### Surface energy and band gap of films that contain oxygen from calculation

This table holds calculated values, not measured ones: the surface energy and band gap of 12 films that contain oxygen, obtained with PBE in VASP 6.6.1.

\begin{tabular}{lrrrr}
\hline
crystal & crystal structure & film & surface energy (J/m²) & band gap (eV) \\
\hline
HfWO4(010) & Cmmm & 10.5 Å & 0.9 & 0.00 \\
LiInO(110) & P4/mmm & 8.6 Å & 0.4 & 0.00 \\
CsO2(100) & I4/mmm & 6.7 Å & 0.2 & 0.00 \\
Ti2O3(100) & Pnma & 7.9 Å & 1.4 & 0.00 \\
IrO2(100) & rutile & 11.3 Å & 1.9 & 0.00 \\
La2NiSnO6(010) & P2\_1/c & 5.8 Å & 0.9 & 0.62 \\
MgO(001) & Pm-3n & 9.4 Å & 2.2 & 0.64 \\
In2MoO6(001) & P4\_2/mnm & 19.3 Å & 1.1 & 1.06 \\
TiO2(100) & P4\_2/mnm & 7.0 Å & 0.7 & 2.04 \\
Ta2O5(100) & Cmmm & 7.7 Å & 0.6 & 2.56 \\
Sr2HfSnO6(100) & I4/m & 5.8 Å & 1.0 & 2.83 \\
HfO2(100) & Pca2\_1 & 7.9 Å & 1.2 & 4.08 \\
\hline
\end{tabular}

I find the highest surface energy for MgO(001), 2.2 J/m², and the lowest for CsO2(100), 0.2 J/m². In this table I see no clear relation between the band gap and the surface energy.